Here we have 7 crystals that contain carbon, and the table gives their band gaps as we calculate them with PBE0@PBE in GPAW. We take the crystal structures as relaxed beforehand with PBEsol, and compute everything here on top of them. Unlike the other columns, the mean atomic mass follows from the formula rather than from the calculations.

```
crystal	structure	mean atomic mass (u)	band gap (eV)
Si2CN4	P2_1/m	17.74	4.349
Si2CO6	C222	18.24	8.670
Ge2CO6	C222	28.14	6.260
Si4PbC5	I-4	37.96	3.399
Sn2CO6	C222	38.38	4.268
ZrHfSi2C4	Cm	46.74	1.837
SiSn2C3	Cmc2_1	50.26	3.864
```

- When the mean atomic mass goes up, the band gap mostly goes down.
- Compare Si2CO6 with Si2CN4. With 18.24 u against 17.74 u, Si2CO6 has the higher mean atomic mass, yet its band gap of 8.670 eV comes out larger than the 4.349 eV we find for Si2CN4.
- The 3 crystals that contain oxygen have a mean band gap of 6.399 eV, and the others have one of 3.362 eV.
- If we scan the band gap column, Si2CO6 comes out on top and ZrHfSi2C4 ends up at the bottom.